The table below lists the calculated volume per atom and band gap of 13 crystals of space group Pmmm that contain oxygen. All values were obtained with r2SCAN in VASP 6.6.1.

| crystal | volume per atom (Å³) | band gap (eV) |
|---|---|---|
| ZrSiO4 | 10.56 | 1.951 |
| HfTi2SiO8 | 10.38 | 1.731 |
| Mg2Zn3CdO6 | 10.28 | 1.555 |
| TiSi3O8 | 8.49 | 1.489 |
| Ba2LaCu3O7 | 13.78 | 0.000 |
| TaNb3O8 | 11.79 | 0.000 |
| HfTi2TaO8 | 11.39 | 0.000 |
| ReW2TeO12 | 13.53 | 0.000 |
| MoTe3O12 | 13.30 | 0.000 |
| HfTaNb2O8 | 11.99 | 0.000 |
| TaNbO4 | 11.79 | 0.000 |
| Ba2LaAg3O7 | 15.83 | 0.000 |
| Ba2LaAu3O7 | 16.38 | 0.000 |

The volume per atom ranges from 8.49 Å³ for TiSi3O8 to 16.38 Å³ for Ba2LaAu3O7. There is a general tendency for the volume per atom to be smaller in crystals whose band gap is larger. Not every pair follows the rule. For ZrSiO4 the band gap is 1.951 eV and for TiSi3O8 it is 1.489 eV, yet the volume per atom of ZrSiO4 (10.56 Å³) is larger than that of TiSi3O8 (8.49 Å³).